**Calculated mean nearest-neighbour distance and surface energy for films with (0001) faces**

We calculated the mean nearest-neighbour distance and surface energy of 10 films with (0001) faces with PET-MAD-S 1.6, using UPET. The results are listed below.

```
crystal        crystal structure    film  mean nearest-neighbour distance (Å)  surface energy (J/m²)
TiW2(0001)             CdI2 type  11.0 Å                               2.6230                  4.045
Fe(0001)                     hcp   7.7 Å                               2.3074                  3.151
Zr3N2(0001)                 R-3c   7.9 Å                               2.1484                  2.584
VSi2(0001)                P6_222   8.5 Å                               2.4579                  2.351
Zr3Hf(0001)             P6_3/mmc   5.1 Å                               2.9376                  1.695
Al2Cu(0001)            CdI2 type  12.4 Å                               2.5821                  1.025
Li(0001)                     hcp   7.6 Å                               3.0167                  0.514
Li3Bi(0001)             P6_3/mmc  12.7 Å                               2.7407                  0.391
Pb(0001)                     hcp   8.8 Å                               3.4290                  0.360
AlInTe3(0001)                R-3  19.5 Å                               2.8159                  0.024
```

Of all entries, TiW2(0001) has the highest surface energy (4.045 J/m²) and AlInTe3(0001) the lowest surface energy (0.024 J/m²). The surface energy and the mean nearest-neighbour distance tend to move in opposite directions: a higher surface energy usually comes with a smaller mean nearest-neighbour distance. TiW2(0001) and Zr3N2(0001) go against this tendency. TiW2(0001) has the higher surface energy (4.045 J/m² against 2.584 J/m²), yet its mean nearest-neighbour distance is larger: 2.6230 Å against 2.1484 Å. Zr3Hf(0001) and Li3Bi(0001) also go against the tendency. With 1.695 J/m², Zr3Hf(0001) has a higher surface energy than Li3Bi(0001) with 0.391 J/m². Its mean nearest-neighbour distance is nevertheless larger: 2.9376 Å against 2.7407 Å.